### Results for crystals that contain vanadium: net spin moments per atom

In this table you will find 12 crystals that contain vanadium. I computed their net spin moments per atom with PBEsol, running VASP 6.6.1. The mean atomic mass is taken from the formula, so it is not a calculated result like the rest of the table.

| crystal | structure | net moment per atom (μB) | mean atomic mass (u) |
|---|---|---|---|
| VGaSe4 | Cmmm | 0.03 | 72.8 |
| VAsBr | Cmmm | 0.00 | 68.6 |
| VZn3 | Fmmm | 0.55 | 61.8 |
| Sr3V2Br2O5 | I4/mmm | 0.33 | 50.4 |
| Zr2VMo2N5 | R3m | 0.06 | 49.5 |
| La2VFeO6 | P4/mmm | 0.34 | 48.1 |
| Ba2VCoO6 | Pmm2 | 0.29 | 48.1 |
| VCdO3 | I4/mcm | 0.03 | 42.3 |
| VMn3Cu2O8 | R-3m | 0.66 | 33.6 |
| KVO2 | C2/m | 0.00 | 30.5 |
| NaVMnF6 | P4_2nm | 0.78 | 27.0 |
| VPO3 | R3m | 0.00 | 26.0 |

If there is a connection between net spin moment per atom and mean atomic mass in these crystals, the table does not show it clearly.